This table collects 7 crystals of space group I4/m that contain nitrogen. Their lattice parameter a and density of states near the Fermi level were calculated with VASP 6.6.1 at the PBEsol level.

| crystal | a (Å) | DOS within 0.2 eV of the Fermi level (states/eV per atom) |
|---|---|---|
| V4CrN5 | 6.44 | 0.752 |
| ZrHf4N5 | 7.12 | 0.303 |
| Ti4CrN5 | 6.59 | 0.449 |
| Zr4CrN5 | 7.08 | 0.415 |
| HfV4N5 | 6.67 | 0.531 |
| Ta4N5 | 6.83 | 0.171 |
| Hf4CrN5 | 6.99 | 0.374 |

If you sort by lattice parameter a, ZrHf4N5 comes out on top with 7.12 Å, while V4CrN5 sits at the bottom with 6.44 Å. The lattice parameter a mostly runs against the density of states near the Fermi level: when the density of states near the Fermi level is higher, the lattice parameter a is usually smaller.

An example that goes the other way: the density of states near the Fermi level of Zr4CrN5 (0.415 states/eV per atom) is higher than that of Ta4N5 (0.171 states/eV per atom), and still Zr4CrN5 has a larger lattice parameter a, 7.08 Å compared with 6.83 Å. There is no consistent trend in the lattice parameter a through Ti4CrN5 6.59 Å, Zr4CrN5 7.08 Å, Hf4CrN5 6.99 Å, even though only one element changes, down a single group.